Using PBE in VASP, we computed the effective hole mass, formation energy and mean nearest-neighbour distance of 10 crystals that contain titanium. The table summarizes what came out.

<table>
<tr><th>crystal</th><th>hole mass (mₑ)</th><th>formation energy (eV/atom)</th><th>mean nearest-neighbour distance (Å)</th></tr>
<tr><td>TiPbSe3 (Amm2)</td><td>1.0</td><td>-0.688</td><td>2.498</td></tr>
<tr><td>ZrTiPb2O6 (I4/m)</td><td>0.7</td><td>-2.394</td><td>2.137</td></tr>
<tr><td>Li2TiPbO4 (I-4m2)</td><td>0.7</td><td>-2.003</td><td>2.088</td></tr>
<tr><td>SrZrTiPbO6 (Pmm2)</td><td>0.6</td><td>-2.815</td><td>2.068</td></tr>
<tr><td>ZrTi2Pb3O9 (P4mm)</td><td>0.6</td><td>-2.380</td><td>2.038</td></tr>
<tr><td>LiTiSnSbO6 (R3)</td><td>1.4</td><td>-1.967</td><td>2.029</td></tr>
<tr><td>SrLiLaTi3O9 (P3m1)</td><td>1.4</td><td>-3.078</td><td>1.998</td></tr>
<tr><td>TiSn2N4 (I-42d)</td><td>1.5</td><td>-0.184</td><td>1.970</td></tr>
<tr><td>HfTiSi2N4O2 (P1)</td><td>1.4</td><td>-1.756</td><td>1.746</td></tr>
<tr><td>BaTiSi3O9 (P-6c2)</td><td>2.2</td><td>-2.954</td><td>1.740</td></tr>
</table>

Splitting the table by whether the crystals contain lead gives a mean effective hole mass of 0.7 mₑ for those 5 crystals and 1.6 mₑ for the rest. The table shows an inverse tendency between effective hole mass and mean nearest-neighbour distance. A larger effective hole mass mostly comes with a smaller mean nearest-neighbour distance. A counterexample: TiPbSe3 (effective hole mass 1.0 mₑ, mean nearest-neighbour distance 2.498 Å) and ZrTi2Pb3O9 (effective hole mass 0.6 mₑ, mean nearest-neighbour distance 2.038 Å). The effective hole mass of TiPbSe3 is larger, yet its mean nearest-neighbour distance is larger. ZrTiPb2O6 and SrZrTiPbO6 are a further exception. The effective hole mass is larger for ZrTiPb2O6 (0.7 mₑ) than for SrZrTiPbO6 (0.6 mₑ), but the mean nearest-neighbour distance does not follow, since 2.137 Å for ZrTiPb2O6 is larger than 2.068 Å for SrZrTiPbO6. These results do not establish that each crystal can be made. Some of them exist only as calculated structures.